# Table of effective electron mass and band gap for crystals that contain molybdenum

Calculations with LDA (VWN) in FLEUR give the effective electron mass and band gap of the 8 crystals that contain molybdenum shown in the table. The geometries used here come from an earlier relaxation with PBE+D3(BJ).

\begin{tabular}{lrrr}
\hline
crystal & structure & electron mass (mₑ) & band gap (eV) \\
\hline
WMoS4 & P-6m2 & 0.53 & 0.74 \\
MoS2 & R3m & 0.60 & 0.68 \\
MoSeS & P6\_3mc & 0.53 & 0.61 \\
MoS2 & P6\_3/mmc & 0.56 & 0.69 \\
MoTeSe & P6\_3mc & 0.49 & 0.53 \\
Mo2TeSe3 & P3m1 & 0.51 & 0.53 \\
WMoO4 & P-6m2 & 0.64 & 0.44 \\
MoSe2 & P6\_3/mmc & 0.51 & 0.69 \\
\hline
\end{tabular}

The effective electron mass and the band gap show no clear relation in this table.